Listed here are 13 crystals that contain arsenic with their formation energy and isotopically pure lattice thermal conductivity at 300 K. All values were calculated with r2SCAN in the unnamed plane-wave code.

```
crystal              formation energy (eV/atom)  lattice thermal conductivity at 300 K, single isotopes (W/(m K))
Al3GaAsP3 (Pmm2)                          -0.66                                                              47.6
AlGa3As2P2 (R3m)                          -0.53                                                              37.8
Al3Ga2InAs6 (P3m1)                        -0.51                                                              25.9
Al2In2As3P (Amm2)                         -0.51                                                              22.7
AlGaIn2As4 (R3m)                          -0.44                                                              19.3
AlIn5As3P3 (P3m1)                         -0.41                                                              23.6
Ga2InAs2P (P3m1)                          -0.41                                                              19.2
In2CuAsTe2 (I-4m2)                        -0.37                                                               8.9
Al2Ga4Sb3As3 (P3m1)                       -0.35                                                              24.5
GaAs (Pa-3)                               -0.29                                                              14.6
In3SbAsP (P3m1)                           -0.29                                                              12.7
AlIn2BiAs2 (Cm)                           -0.29                                                               7.6
Ga4Sb3As (Amm2)                           -0.26                                                              22.4
```

Crystals with a higher formation energy mostly have a lower isotopically pure lattice thermal conductivity at 300 K. Compared with In2CuAsTe2, Ga4Sb3As has the higher formation energy (-0.26 eV/atom against -0.37 eV/atom), but its isotopically pure lattice thermal conductivity at 300 K, 22.4 W/(m K), is higher than the 8.9 W/(m K) of In2CuAsTe2. An exception of the same kind is Al2Ga4Sb3As3 compared with AlGaIn2As4. Here Al2Ga4Sb3As3 has the higher formation energy (-0.35 eV/atom against -0.44 eV/atom for AlGaIn2As4), and its isotopically pure lattice thermal conductivity at 300 K is nevertheless higher (24.5 W/(m K) against 19.3 W/(m K)).